Calculations with SevenNet-0, run in SevenNet 0.13.0, supplied the elastic constant C13, shear modulus and minimum optical phonon frequency of the 13 crystals of space group R3m collected in the table below.

\begin{tabular}{lrrr}
\hline
crystal & C13 (GPa) & shear modulus (GPa) & min. optical phonon at Γ (cm⁻¹) \\
\hline
Co3Ni3Ir & 153.7 & 73 & 47.50 \\
YZnGaO4 & 120.9 & 51 & 94.76 \\
Si6GeSnC6 & 105.3 & 66 & 50.03 \\
ZnSiN2 & 104.8 & 77 & 164.12 \\
Al4InN5 & 101.7 & 87 & 83.52 \\
AlCuO2 & 91.1 & 36 & 66.79 \\
Al2CuAg & 86.0 & 30 & 73.05 \\
MgZn4O5 & 83.0 & 39 & 56.86 \\
MgZrNi2Sb2 & 82.6 & 32 & 80.07 \\
Li2Mg2PN & 47.5 & 46 & 185.51 \\
Zn4HgS5 & 40.4 & 25 & 31.56 \\
Al2Ga5Sb4As3 & 31.3 & 19 & 24.36 \\
GeSn3TeS7 & 22.4 & 16 & 43.96 \\
\hline
\end{tabular}

The elastic constant C13 spans a range from 22.4 GPa for GeSn3TeS7 up to 153.7 GPa for Co3Ni3Ir. Broadly speaking, a higher shear modulus goes hand in hand with a higher elastic constant C13 in this table. Not every crystal follows suit. Although Al4InN5 exceeds YZnGaO4 in shear modulus, with 87 GPa against 51 GPa, its elastic constant C13 of 101.7 GPa is lower than that of YZnGaO4, which is 120.9 GPa. Another counterexample comes from Li2Mg2PN and Al2CuAg. Although Li2Mg2PN has a higher shear modulus (46 GPa versus 30 GPa), its elastic constant C13 is lower than that of Al2CuAg, at 47.5 GPa against 86.0 GPa. Calculations like these do not establish that every crystal listed can be made, and some exist only as theoretical proposals.